The table lists the Debye temperature, volume per atom, Poisson's ratio and Young's modulus of 8 crystals of space group Amm2 that contain molybdenum, calculated with SevenNet-0 in SevenNet.

| crystal | elastic Debye temperature (K) | volume per atom (Å³) | Poisson's ratio | Young's modulus (GPa) |
|---|---|---|---|---|
| TaW3Mo2 | 194 | 16.423 | 0.4425 | 95.13 |
| Ta3WMo2 | 200 | 17.066 | 0.4282 | 99.04 |
| TaCo5IrMo | 292 | 12.338 | 0.3999 | 144.16 |
| CoCu2Mo | 315 | 12.581 | 0.3882 | 122.12 |
| NbW4MoSi8Ge4 | 344 | 14.526 | 0.3625 | 155.96 |
| Ta2Nb2WMoP6 | 372 | 15.449 | 0.3413 | 187.15 |
| Nb3Mo2CN4 | 593 | 10.866 | 0.3112 | 335.79 |
| Nb3Mo2C2N3 | 595 | 10.959 | 0.3020 | 334.22 |

Ta3WMo2 has the largest volume per atom in the table (17.066 Å³). The smallest volume per atom is found for Nb3Mo2CN4 (10.866 Å³). There is a general tendency for the Young's modulus to be lower where the volume per atom is larger. Ta2Nb2WMoP6 and TaCo5IrMo run against this tendency. Although the volume per atom of Ta2Nb2WMoP6 is larger, 15.449 Å³ as against 12.338 Å³, its Young's modulus (187.15 GPa) is higher than that of TaCo5IrMo (144.16 GPa). Averaged over the 4 crystals that contain tungsten, the volume per atom is 15.866 Å³, compared with 11.686 Å³ for the rest.